# Computed minimum direct gap, effective hole mass and effective electron mass in a set of crystals that contain magnesium

Listed here are 7 crystals that contain magnesium together with their minimum direct gap, effective hole mass and effective electron mass. The values were computed with PBE+D3(BJ) in GPAW 26.7.0. Structural relaxation had been carried out earlier with PBEsol, not with the method of these calculations.

```
crystal,minimum direct gap (eV),hole mass (mₑ),electron mass (mₑ)
Mg2SiH2O5 (Imm2),4.756,5.16,0.470
MgZn2CdS4 (P3m1),1.713,0.54,0.185
MgZn6HgS8 (P3m1),1.157,0.54,0.194
MgPbS2 (Pmmn),1.509,0.39,0.277
Mg2Cd2TeSe3 (P3m1),0.999,0.39,0.120
MgZnCd2Se4 (Amm2),1.092,0.25,0.101
Mg2HgTe3 (P3m1),0.714,0.18,0.079
```

Among these crystals the minimum direct gap is largest for Mg2SiH2O5 (4.756 eV) and smallest for Mg2HgTe3 (0.714 eV). The data show that a larger minimum direct gap is usually found alongside a larger effective electron mass. Compared with MgZn2CdS4, MgZn6HgS8 has a larger effective electron mass, 0.194 mₑ against 0.185 mₑ. Its minimum direct gap, however, is smaller: 1.157 eV against 1.713 eV.